## Results for crystals of space group R3m that contain silicon: Poisson's ratio and elastic constant C13

Calculated quantities: Poisson's ratio and elastic constant C13. Set: 10 crystals of space group R3m that contain silicon. Method: MACE-MPA-0. Program: MACE.

<table>
<tr><th>crystal</th><th>Poisson's ratio</th><th>C13 (GPa)</th></tr>
<tr><td>TaSiC2</td><td>0.35</td><td>121.09</td></tr>
<tr><td>Si9C5</td><td>0.30</td><td>108.73</td></tr>
<tr><td>TaCoSi2Ge2</td><td>0.33</td><td>111.05</td></tr>
<tr><td>Nb2Si3C5</td><td>0.41</td><td>118.10</td></tr>
<tr><td>Ni2MoSi3</td><td>0.37</td><td>154.28</td></tr>
<tr><td>Si9C</td><td>0.28</td><td>50.55</td></tr>
<tr><td>NbSiC2</td><td>0.31</td><td>112.53</td></tr>
<tr><td>Si5Ge3Sn2</td><td>0.30</td><td>44.37</td></tr>
<tr><td>Li4ZnAg2Si</td><td>0.28</td><td>17.81</td></tr>
<tr><td>Si2Ge5Sn3</td><td>0.32</td><td>39.06</td></tr>
</table>

On the whole, Poisson's ratio follows elastic constant C13. Entries with a higher elastic constant C13 mostly show a higher Poisson's ratio. The tendency does not hold for Si9C5 compared with Si2Ge5Sn3. Although the elastic constant C13 of Si9C5 is higher (108.73 GPa against 39.06 GPa), its Poisson's ratio, 0.30, is lower than the 0.32 of Si2Ge5Sn3.